Computed values of density of states near the Fermi level and distance to the site's neighbours in point defects in crystals that contain titanium

The table lists density of states near the Fermi level and distance to the site's neighbours for 11 point defects in crystals that contain titanium. All values were calculated with HSE06 in the unnamed plane-wave code.

```
crystal      crystal structure                      defect  DOS within 0.4 eV of the Fermi level (states/eV per atom)  mean distance to neighbours (Å)
Ti                         hcp                    5.56% Ga                                                       0.65                           2.8569
Ti5Sn3                P6_3/mcm  Al-doped, cell of 32 atoms                                                       0.50                           2.8324
Ti3Pd5                  P4/mmm  Hf-doped, cell of 32 atoms                                                       0.45                           2.9577
TiSe                 NiAs type  Sn-doped, cell of 36 atoms                                                       0.45                           2.7507
Zr3Ti3SiGe2              P-62m  Bi-doped, cell of 54 atoms                                                       0.43                           2.9015
Ti10Si3Ge3               P-62m  Ga-doped, cell of 32 atoms                                                       0.42                           2.7535
TiS                  NiAs type   V-doped, cell of 36 atoms                                                       0.39                           2.4336
TiAg                    P4/nmm   V-doped, cell of 32 atoms                                                       0.38                           2.8468
Ti2N                    rutile                    6.25% Hf                                                       0.35                           2.1548
Ti8C5                     R-3m                    3.12% Zr                                                       0.33                           2.2359
TiRu                 CsCl type  Nb-doped, cell of 32 atoms                                                       0.19                           2.6595
```

Crystals with a larger distance to the site's neighbours mostly have a higher density of states near the Fermi level as well. Compare Bi-doped Zr3Ti3SiGe2 with Al-doped Ti5Sn3. The distance to the site's neighbours is 2.9015 Å for Bi-doped Zr3Ti3SiGe2 and 2.8324 Å for Al-doped Ti5Sn3, so it is larger for Bi-doped Zr3Ti3SiGe2. The density of states near the Fermi level is 0.43 states/eV per atom for Bi-doped Zr3Ti3SiGe2 and 0.50 states/eV per atom for Al-doped Ti5Sn3, which is lower for Bi-doped Zr3Ti3SiGe2.

For Ti with 5.56% Ga the distance to the site's neighbours is 2.8569 Å, and for V-doped TiAg it is 2.8468 Å. These are close. The density of states near the Fermi level is 0.65 states/eV per atom and 0.38 states/eV per atom, which is a clear difference. For Hf-doped Ti3Pd5, the distance to the site's neighbours is 2.9577 Å. No other crystal in the table reaches this value. At the other end, Ti2N with 6.25% Hf has the smallest distance to the site's neighbours, 2.1548 Å.